### Computed Debye temperature, longitudinal speed of sound and Poisson's ratio for a set of crystals that contain bismuth

A table of 14 crystals that contain bismuth is given below, with the Debye temperature, longitudinal speed of sound and Poisson's ratio of each. These quantities were computed with PBEsol, and VASP 6.6.1 was used for the calculations.

| crystal | structure | elastic Debye temperature (K) | longitudinal speed of sound (km/s) | Poisson's ratio |
|---|---|---|---|---|
| LuNiBi | half-Heusler | 265.03 | 3.83 | 0.2502 |
| Tl2BiSbSe4 | C2/m | 189.14 | 3.10 | 0.2719 |
| Li9Bi2Sb | Immm | 289.03 | 3.71 | 0.1866 |
| LuPtBi | half-Heusler | 210.55 | 3.48 | 0.3126 |
| AgBiSe2 | R-3m | 191.06 | 3.45 | 0.3545 |
| Bi4S3 | R-3m | 166.51 | 2.88 | 0.3118 |
| RhBi | NiAs type | 238.29 | 3.95 | 0.3380 |
| BiSbTe2S | Pm | 170.93 | 2.76 | 0.2390 |
| NaLi5Bi2 | P3m1 | 237.28 | 3.32 | 0.2013 |
| BiSbTe2Se | C2 | 105.76 | 2.22 | 0.3781 |
| AgBiS2 | R-3m | 202.57 | 3.73 | 0.3750 |
| Y4BiAs3 | Pm-3m | 307.17 | 4.66 | 0.2361 |
| RbBiO3 | cubic perovskite | 413.75 | 5.07 | 0.1906 |
| Sc4BiSb3 | Pm-3m | 270.11 | 4.32 | 0.2826 |

For RbBiO3, the longitudinal speed of sound is highest in the table, at 5.07 km/s. For BiSbTe2Se, it is lowest, at 2.22 km/s. In general, the longitudinal speed of sound tends to be higher where the Debye temperature is higher. This is a tendency, not a strict rule.

The trend does not hold everywhere. Compared with RhBi, Li9Bi2Sb has a higher Debye temperature (289.03 K against 238.29 K), but its longitudinal speed of sound is lower (3.71 km/s against 3.95 km/s). A mean longitudinal speed of sound of 2.92 km/s is found for the 3 crystals that contain selenium, and one of 3.79 km/s for all the others. These results do not indicate whether each crystal can be made. Some of the crystals have so far been described only on paper.